**Band gap, ionisation energy and electron affinity of films that contain antimony from calculation**

The table below lists the band gap, ionisation energy and electron affinity of 16 films that contain antimony, calculated at the PBEsol level with the unnamed plane-wave code.

\begin{tabular}{lrrrrr}
\hline
crystal & crystal structure & film & band gap (eV) & ionisation energy (eV) & electron affinity (eV) \\
\hline
GaBSb2(11-20) & R3m & 8.0 Å & 0.281 & 4.667 & 4.39 \\
InCdSbS(11-20) & R3m & 6.6 Å & 1.066 & 5.112 & 4.05 \\
ScGe2SbTe5(010) & Cm & 11.9 Å & 0.811 & 4.749 & 3.94 \\
GaInSb2(11-20) & R3m & 4.5 Å & 1.004 & 4.847 & 3.84 \\
In2SbAs(110) & I-42d & 13.4 Å & 0.525 & 4.694 & 4.17 \\
Li9Bi2Sb(001) & Immm & 7.0 Å & 0.483 & 4.108 & 3.63 \\
AlGa2Sb3(110) & C222\_1 & 17.4 Å & 0.564 & 4.662 & 4.10 \\
AlGa4SbAs4(010) & Cm & 8.1 Å & 0.863 & 4.944 & 4.08 \\
RbSbF6(11-20) & R-3 & 7.7 Å & 5.333 & 9.754 & 4.42 \\
Ga5SbAs4(010) & Cm & 8.1 Å & 0.834 & 4.864 & 4.03 \\
Al2SbP(11-20) & P3m1 & 10.2 Å & 0.912 & 4.976 & 4.06 \\
GaCdSbSe(11-20) & R3m & 15.1 Å & 0.816 & 4.952 & 4.14 \\
GaIn4Sb3As2(010) & Cm & 6.7 Å & 0.163 & 4.715 & 4.55 \\
AlGaIn3Sb5(11-20) & R3m & 4.5 Å & 1.112 & 4.892 & 3.78 \\
NaCdSb(010) & Pnma & 4.7 Å & 0.622 & 3.849 & 3.23 \\
BSbO4(110) & I4\_1/amd & 4.4 Å & 1.525 & 8.029 & 6.50 \\
\hline
\end{tabular}

Across the table, the band gap generally follows the ionisation energy: where the ionisation energy is higher, the band gap is usually larger too. This trend does not hold for every pair, however. Of GaIn4Sb3As2(010) and NaCdSb(010), GaIn4Sb3As2(010) has the higher ionisation energy (4.715 eV against 3.849 eV), yet its band gap (0.163 eV) is smaller than that of NaCdSb(010) (0.622 eV). The ionisation energy ranges from 3.849 eV for NaCdSb(010) to 9.754 eV for RbSbF6(11-20).